Using CP2K 2026.2 at the LDA level, the elastic constant C11, elastic constant C12 and elastic constant C44 were computed for 17 crystals of the Cu3Au type, and the table below reports them.

```
crystal	C11 (GPa)	C12 (GPa)	C44 (GPa)
YSn3	85.06	61.21	33.7
CaPb3	68.28	37.94	25.7
CaCd3	68.97	44.38	29.5
Mn3Ge	271.55	213.58	144.7
CaSn3	77.27	40.53	29.2
La3Pb	70.19	37.60	31.1
La3Sn	75.25	38.80	33.7
ZrNi3	304.75	170.54	85.4
ZnNi3	273.28	199.51	125.5
TiZn3	161.30	111.86	89.6
YPb3	69.91	58.21	25.4
LaPb3	80.56	49.03	33.7
YIn3	111.30	50.73	33.8
Ni3Ge	351.31	191.12	125.7
CaTl3	57.66	35.90	21.1
Ag3Hg	146.63	114.53	46.9
Ti3Hg	189.11	115.34	69.2
```

Of the crystals in the table, Mn3Ge has the highest elastic constant C12, at 213.58 GPa, and CaTl3 the lowest elastic constant C12, at 35.90 GPa. The two properties tend to move together: where the elastic constant C12 is higher, the elastic constant C11 is usually higher too.

A counterexample appears with YPb3 and CaSn3: with 58.21 GPa against 40.53 GPa, YPb3 has the higher elastic constant C12, and still its elastic constant C11 is lower, at 69.91 GPa compared with 77.27 GPa. Averaged over the 3 crystals that contain nickel, the elastic constant C12 is 187.06 GPa. For the rest of the table the mean is 72.12 GPa.